I ran PBE calculations in VASP 6.6.1 for 9 crystals of space group I-4m2 and collected their mean nearest-neighbour distance and density in the table below. Mean atomic mass is taken from the formula and is not an output of the runs. Calculations of this kind leave open whether all these crystals can be made. Some of them exist only on paper.

\begin{tabular}{lrrr}
\hline
crystal & mean nearest-neighbour distance (Å) & mean atomic mass (u) & density (g/cm³) \\
\hline
Al2GaAs3 & 2.482 & 58.08 & 4.1 \\
Ga3BiAs2 & 2.563 & 94.67 & 5.9 \\
Ga5As4P & 2.461 & 67.93 & 4.9 \\
SnPb & 3.167 & 162.95 & 8.8 \\
SrCoNiAs2 & 2.542 & 71.02 & 6.4 \\
Ge4TeSeS2 & 2.723 & 70.15 & 5.1 \\
Ga2InAs3 & 2.531 & 79.84 & 5.2 \\
Pb4TeSeS2 & 3.002 & 137.44 & 7.6 \\
Sn4TeSeS2 & 2.922 & 93.19 & 5.6 \\
\hline
\end{tabular}

SnPb has the largest mean nearest-neighbour distance in the table, 3.167 Å, and Ga5As4P has the smallest mean nearest-neighbour distance, 2.461 Å. On the whole, the mean nearest-neighbour distance is larger where the mean atomic mass is higher. One pair that does not fit is Ga2InAs3 (mean atomic mass 79.84 u, mean nearest-neighbour distance 2.531 Å) and Ge4TeSeS2 (mean atomic mass 70.15 u, mean nearest-neighbour distance 2.723 Å). The mean atomic mass of Ga2InAs3 is higher, and still its mean nearest-neighbour distance is smaller. The mean nearest-neighbour distance grows steadily down the group: Ge4TeSeS2 2.723 Å, Sn4TeSeS2 2.922 Å, Pb4TeSeS2 3.002 Å.